**Point defects in crystals that contain titanium: distance to the site's neighbours, change in volume per atom and density of states near the Fermi level**

The 8 point defects in crystals that contain titanium in the table below are compared by their distance to the site's neighbours, change in volume per atom and density of states near the Fermi level, which were computed with the unnamed plane-wave code at the r2SCAN level.

```
crystal,crystal structure,defect,mean distance to neighbours (Å),change in volume (%),DOS within 0.4 eV of the Fermi level (states/eV per atom)
ZrHfTi2W8,P3m1,16.7% Nb,3.14,0.08,0.5
TiMoSi,Ima2,25% Ta,2.96,1.44,0.7
Ti2Cu,I4/mmm,"Zr-doped, cell of 27 atoms",2.89,1.52,0.7
Ti2GaN,P6_3/mmc,"Fe-doped, cell of 32 atoms",2.87,-0.29,0.4
Ti,hcp,"Ru-doped, cell of 36 atoms",2.86,-0.96,1.2
Hf2TiC3,Cmmm,"V-doped, cell of 24 atoms",2.23,-0.87,0.2
Zr2Ti3N5,R-3m,"Hf-doped, cell of 40 atoms",2.22,-0.18,0.4
TiTaNbC3,P3m1,"V-doped, cell of 24 atoms",2.17,-1.55,0.3
```

The two ends of the range of distance to the site's neighbours are ZrHfTi2W8 with 16.7% Nb, with the largest distance to the site's neighbours of 3.14 Å, and V-doped TiTaNbC3, with the smallest distance to the site's neighbours of 2.17 Å. There is a tendency in the table for a larger change in volume per atom to go together with a larger distance to the site's neighbours, even if not every crystal fits it. Not all crystals fit this pattern, as the case of Zr-doped Ti2Cu and ZrHfTi2W8 with 16.7% Nb shows: the change in volume per atom of Zr-doped Ti2Cu is larger (1.52 % against 0.08 %), while its distance to the site's neighbours is smaller (2.89 Å against 3.14 Å). This is not the only exception, as the values for Hf-doped Zr2Ti3N5 and Ru-doped Ti show too: at -0.18 %, the change in volume per atom of Hf-doped Zr2Ti3N5 is larger than the -0.96 % of Ru-doped Ti, but the distance to the site's neighbours of Hf-doped Zr2Ti3N5, 2.22 Å, is smaller than the 2.86 Å of Ru-doped Ti.